**Crystals of space group R-3m that contain tellurium and their calculated lattice parameter a, density and band gap**

For 10 crystals of space group R-3m that contain tellurium, the table gives the lattice parameter a, density and band gap. These are calculated values, obtained with rSCAN in VASP. We include the mean atomic mass for reference. It comes from the chemical formula, not from the calculations.

| crystal | a (Å) | density (g/cm³) | band gap (eV) | mean atomic mass (u) |
|---|---|---|---|---|
| Sc2GeTe2Se2 | 3.86 | 4.54 | 0.00 | 82.24 |
| GeSb2Te2Se2 | 4.16 | 6.41 | 0.00 | 104.18 |
| GeBi2Te2Se2 | 4.20 | 7.42 | 0.00 | 129.10 |
| LiSbTe2 | 4.33 | 5.54 | 0.96 | 95.97 |
| AgSbTe2 | 4.34 | 7.09 | 0.00 | 121.21 |
| NaSbTe2 | 4.41 | 5.22 | 0.94 | 99.99 |
| TlSbTe2 | 4.47 | 7.04 | 0.29 | 145.34 |
| HgPbTe2 | 4.49 | 8.71 | 0.00 | 165.75 |
| RbBiTe2 | 4.60 | 5.81 | 1.32 | 137.41 |
| KLaTe2 | 4.72 | 4.58 | 1.97 | 108.30 |

In most of the table, the lattice parameter a grows with the band gap, so that a larger band gap tends to come with a larger lattice parameter a. One exception: LiSbTe2 has a larger band gap than HgPbTe2 (0.96 eV against 0.00 eV), while its lattice parameter a is smaller (4.33 Å against 4.49 Å). Of all the crystals in the table, KLaTe2 has the largest lattice parameter a, 4.72 Å, and Sc2GeTe2Se2 the smallest, 3.86 Å.